### Crystals of space group R-3m: calculated band gap, mean nearest-neighbour distance and maximum zone-centre phonon frequency without LO shift

For 8 crystals of space group R-3m, the band gap, mean nearest-neighbour distance and maximum zone-centre phonon frequency without LO shift were calculated with r2SCAN using the unnamed plane-wave code, and the results are collected in the table.

```
crystal   band gap (eV)  mean nearest-neighbour distance (Å)  max. phonon at Γ, no LO shift (cm⁻¹)
NiCuO2              0.0                               1.8438                                   673
Li2HCl              4.7                               2.3185                                   766
Sr3Bi2O8            1.7                               2.0859                                   732
AgGaS2              1.2                               2.3777                                   402
Ti2Ni3S2            0.0                               2.2847                                   395
Ti2AsC              0.0                               2.2905                                   560
Sr3V2O8             4.1                               1.8830                                   900
GaAlN2              3.1                               2.0517                                   715
```

The band gap and the maximum zone-centre phonon frequency without LO shift mostly rose together: crystals with a larger band gap generally showed a higher maximum zone-centre phonon frequency without LO shift. AgGaS2 did not follow this tendency. Its band gap was larger than that of NiCuO2 (1.2 eV against 0.0 eV), yet its maximum zone-centre phonon frequency without LO shift was lower, at 402 cm⁻¹ against 673 cm⁻¹.